Substitution energy and distance to the site's neighbours of point defects in crystals that contain sulfur from calculation

For 13 point defects in crystals that contain sulfur, the substitution energy and distance to the site's neighbours listed here were calculated with PET-OMAD-S, using UPET.

```
crystal    crystal structure                                                                defect  substitution energy (eV)  mean distance to neighbours (Å)
PbS                rock salt                                             P-doped, cell of 32 atoms                      1.51                           2.8846
TaNbW2S8                   –                                      I-doped, sheet, cell of 36 atoms                      0.61                           2.7881
NaLuS2                  R-3m                                            Cd-doped, cell of 28 atoms                      1.98                           2.7514
MgHgS2                   R3m  Tl-doped, +1.5% biaxial strain in the (0001) plane, cell of 28 atoms                      0.39                           2.5930
In3Bi3S8                R-3m                                            Zn-doped, cell of 28 atoms                     -0.02                           2.5820
Cd2SnSeS2               I4mm                                            Ga-doped, cell of 30 atoms                      0.00                           2.5666
Zr2HfTaS8                  –                                     Sc-doped, sheet, cell of 24 atoms                     -0.39                           2.5549
Ta4SeS                  P4mm                                             P-doped, cell of 24 atoms                      0.60                           2.5475
Cd4Te2SeS                R3m                                            Al-doped, cell of 32 atoms                      0.07                           2.5177
TaS2                       –                                      P-doped, sheet, cell of 36 atoms                      1.60                           2.4613
ZnS                   P6_3mc                                            As-doped, cell of 36 atoms                      2.46                           2.3594
HgS                   P6_3mc                                            Al-doped, cell of 36 atoms                     -2.03                           2.3032
Cu2GeTeS2               Imm2                                             P-doped, cell of 30 atoms                      0.82                           2.2420
```

Across the table, the distance to the site's neighbours is largest for P-doped PbS (2.8846 Å) and smallest for P-doped Cu2GeTeS2 (2.2420 Å). Here the distance to the site's neighbours and the substitution energy appear to vary independently of each other.